**Table of transverse speed of sound, shear modulus, mean nearest-neighbour distance and Poisson's ratio for crystals of four elements**

For 15 crystals of four elements, the transverse speed of sound, shear modulus, mean nearest-neighbour distance and Poisson's ratio were calculated with MACE-MPA-0. The calculations were run in MACE 0.3.16, and the results are collected in the table.

| crystal | transverse speed of sound (km/s) | shear modulus (GPa) | mean nearest-neighbour distance (Å) | Poisson's ratio |
|---|---|---|---|---|
| Mg2InAgS4 (I-42m) | 2.1 | 15.6 | 2.49 | 0.3653 |
| Mg2AlCuTe4 (I-42m) | 1.9 | 15.6 | 2.69 | 0.3384 |
| CaHfPd4P4 (C2/m) | 1.7 | 22.0 | 2.42 | 0.4030 |
| AlGa2BSb4 (Cm) | 2.2 | 24.9 | 2.50 | 0.3063 |
| Ni6Ru2Si3Ge (P3m1) | 1.9 | 29.3 | 2.39 | 0.4330 |
| AlGa2In3P6 (Cm) | 3.0 | 36.2 | 2.45 | 0.2963 |
| Mn2AlGaSn2 (P4mm) | 2.4 | 39.1 | 2.64 | 0.2529 |
| Ti3TaSi2Ge2 (Pmmm) | 2.7 | 49.4 | 2.61 | 0.3422 |
| ScInBi2O6 (R-3) | 2.6 | 50.9 | 2.20 | 0.2643 |
| AlIn2BO6 (R32) | 3.2 | 53.0 | 1.67 | 0.3308 |
| CaMgAl4O8 (F-43m) | 4.3 | 63.2 | 1.96 | 0.3322 |
| ZrHfSiN4 (I2_12_12_1) | 3.3 | 71.8 | 1.84 | 0.2982 |
| Ca2Mg2CdO5 (Immm) | 4.2 | 77.8 | 2.22 | 0.2395 |
| Ba3Hf2SnO9 (P-3m1) | 3.4 | 91.3 | 2.27 | 0.2464 |
| VMnAlB2 (C2/m) | 5.1 | 138.1 | 2.03 | 0.2403 |

A tendency can be seen for the shear modulus to be lower in crystals whose mean nearest-neighbour distance is larger. Mn2AlGaSn2 and CaHfPd4P4 go against this. Although the mean nearest-neighbour distance of Mn2AlGaSn2 (2.64 Å) is larger than that of CaHfPd4P4 (2.42 Å), a higher shear modulus is obtained for Mn2AlGaSn2: 39.1 GPa against 22.0 GPa. The tendency is also broken by Ba3Hf2SnO9 and AlIn2BO6. With 2.27 Å, the mean nearest-neighbour distance of Ba3Hf2SnO9 is larger than the 1.67 Å of AlIn2BO6, whereas its shear modulus of 91.3 GPa is higher than the 53.0 GPa of AlIn2BO6. For Mg2AlCuTe4, a mean nearest-neighbour distance of 2.69 Å is calculated, which is the largest in the table. The smallest mean nearest-neighbour distance is that of AlIn2BO6, 1.67 Å.